## Calculated ionisation energy, electron affinity and minimum direct gap of sheets that contain antimony

This table holds calculated ionisation energy, electron affinity and minimum direct gap for 13 sheets that contain antimony. The method was HSE06, run in VASP. Before these calculations, the structures had been relaxed with PBE+D3(BJ).

| crystal | form | ionisation energy (eV) | electron affinity (eV) | minimum direct gap (eV) |
|---|---|---|---|---|
| SbBr3 | 2 layers | 7.2 | 4.09 | 3.104 |
| SbI3 | single layer | 6.6 | 3.78 | 2.915 |
| Bi3SbTe6 | single layer | 5.6 | 4.23 | 1.547 |
| Sb2Te2O | single layer | 5.0 | 3.59 | 1.498 |
| Bi2Sb2Te5Se | single layer | 5.4 | 4.31 | 1.378 |
| BiSb3Te4Se2 | single layer | 5.3 | 4.19 | 1.357 |
| Sb4Se3S3 | single layer | 5.9 | 4.81 | 1.270 |
| Sb4Te3Se3 | single layer | 5.3 | 4.39 | 1.264 |
| Sb2Te3 | turned 180°, Te over Te | 5.0 | 4.13 | 0.965 |
| BiSb3Te2Se4 | 2 layers | 5.4 | 4.60 | 0.848 |
| Sb2TeSeS | 2 layers | 5.1 | 4.45 | 0.815 |
| BiSbTe3 | 2 layers | 5.0 | 4.25 | 0.749 |
| BiSb3Te6 | 3 layers | 4.8 | 4.26 | 0.513 |

SbBr3 has the largest minimum direct gap in the table, at 3.104 eV. BiSb3Te6 has the smallest, at 0.513 eV. Where the ionisation energy is higher, the minimum direct gap is mostly larger too.

BiSb3Te2Se4 and Sb2Te2O break the tendency. With 5.4 eV, the ionisation energy of BiSb3Te2Se4 is higher than the 5.0 eV of Sb2Te2O. Its minimum direct gap, 0.848 eV, is smaller than the 1.498 eV of Sb2Te2O. Split the table in two. The 10 crystals that contain tellurium average 1.093 eV in minimum direct gap. The others average 2.430 eV.